### Calculated work function and density of states near the Fermi level of films with (010) faces

The work function and density of states near the Fermi level of 13 films with (010) faces were calculated with VASP at the r2SCAN level and are collected in the table. Before the calculations, the structures were relaxed using PBE.

| crystal | crystal structure | film | work function (eV) | DOS within 0.2 eV of the Fermi level (states/eV per atom) |
|---|---|---|---|---|
| W4Mo(010) | Fmmm | 4.5 Å | 4.625 | 0.96 |
| Zr3Ru2WSi3(010) | Amm2 | 5.9 Å | 3.943 | 0.88 |
| Ni2Ge(010) | Pnma | 7.7 Å | 4.856 | 0.63 |
| TaNbAl6(010) | C2/m | 5.8 Å | 4.440 | 0.58 |
| TaNbCN(010) | Cm | 9.0 Å | 4.288 | 0.53 |
| NiSb2(010) | Pnnm | 9.5 Å | 4.681 | 0.52 |
| TiGe2(010) | Fddd | 6.5 Å | 4.650 | 0.46 |
| LaNiC2(010) | – | 9 Å, C at the surface | 3.298 | 0.46 |
| PdSe2(010) | Pa-3 | 9.4 Å | 4.955 | 0.39 |
| TaNb5P6(010) | Imm2 | 15.1 Å | 4.689 | 0.38 |
| HfTa2NbO8(010) | Imm2 | 10.5 Å | 3.280 | 0.36 |
| CoNiSiGe(010) | Pmc2_1 | 17.8 Å | 4.314 | 0.35 |
| GaAlSb2(010) | Cm | 11.2 Å | 4.387 | 0.26 |

The work function and the density of states near the Fermi level do not appear to be related here in any clear way. The work function hardly separates W4Mo(010) (4.625 eV) from TaNb5P6(010) (4.689 eV), yet their densities of states near the Fermi level are 0.96 states/eV per atom and 0.38 states/eV per atom.